### Computed mean nearest-neighbour distance and work function for films with (001) faces

This table covers 15 films with (001) faces. Its columns give the mean nearest-neighbour distance and work function, computed with PBE using GPAW 26.7.0.

```
crystal          crystal structure                     film  mean nearest-neighbour distance (Å)  work function (eV)
Cs2K(001)                        –   8 Å, Cs at the surface                                5.018               2.025
Al(001)                        fcc                   16.1 Å                                2.850               4.271
LuYAs2(001)                      –  12 Å, Lu at the surface                                2.844               4.141
Ti(001)                        fcc                    6.2 Å                                2.808               3.920
MgZn(001)                     C2/m                   18.4 Å                                2.782               3.701
Cu2Au2SnSb(001)                  –  13 Å, Sb at the surface                                2.747               4.624
Ta2Mo3(001)                      –   8 Å, Ta at the surface                                2.704               4.030
WSiAs(001)                       –   8 Å, As at the surface                                2.648               4.906
Mo3Si2Ge4(001)                   –  12 Å, Si at the surface                                2.610               4.420
CuAgPd(001)                      –   9 Å, Cu at the surface                                2.592               4.664
Al3Ru2(001)                 I4/mmm                   21.5 Å                                2.549               3.295
AlNi(001)                     Pmmn                   15.3 Å                                2.455               3.881
Fe(001)                          –   7 Å, Fe at the surface                                2.453               3.849
CoSi(001)                    P2_13                   11.1 Å                                2.318               4.520
TaNb2C3(001)                  Immm                    9.5 Å                                2.171               3.771
```

WSiAs(001) has the largest work function here, 4.906 eV. Cs2K(001) has the smallest, 2.025 eV. Does the work function follow the mean nearest-neighbour distance? In this table, not in any clear way.